C-axis Drude plasma energy, net spin moment per atom, product of resistivity and mean free path and volume per atom across crystals of space group I4/mmm that contain cobalt

VASP calculations at the PBEsol level gave the c-axis Drude plasma energy, net spin moment per atom, product of resistivity and mean free path and volume per atom of the 8 crystals of space group I4/mmm that contain cobalt listed here.

<table>
<tr><th>crystal</th><th>c-axis Drude plasma energy (eV)</th><th>net moment per atom (μB)</th><th>resistivity × mean free path (×10⁻¹⁶ Ω m²)</th><th>volume per atom (Å³)</th></tr>
<tr><td>TiCo3</td><td>4.48</td><td>0.72</td><td>7.181</td><td>11.26</td></tr>
<tr><td>CaCo2As2</td><td>4.49</td><td>0.24</td><td>13.900</td><td>15.77</td></tr>
<tr><td>Al2Co2Cu</td><td>4.85</td><td>0.46</td><td>10.796</td><td>11.83</td></tr>
<tr><td>Fe2CoNi</td><td>5.39</td><td>1.76</td><td>6.390</td><td>10.77</td></tr>
<tr><td>InCo2Ni</td><td>5.77</td><td>0.75</td><td>7.632</td><td>12.53</td></tr>
<tr><td>CoCu3</td><td>5.82</td><td>0.34</td><td>8.212</td><td>11.12</td></tr>
<tr><td>CoCu2</td><td>6.28</td><td>0.52</td><td>7.273</td><td>11.04</td></tr>
<tr><td>FeCo2Ni</td><td>6.50</td><td>1.59</td><td>6.073</td><td>10.58</td></tr>
</table>

- The volume per atom ranges from 10.58 Å³ for FeCo2Ni to 15.77 Å³ for CaCo2As2.
- Crystals with a larger volume per atom mostly have a larger product of resistivity and mean free path.
- TiCo3 runs against this: its volume per atom is larger than that of CoCu3 (11.26 Å³ against 11.12 Å³), but its product of resistivity and mean free path is smaller (7.181 ×10⁻¹⁶ Ω m² against 8.212 ×10⁻¹⁶ Ω m²).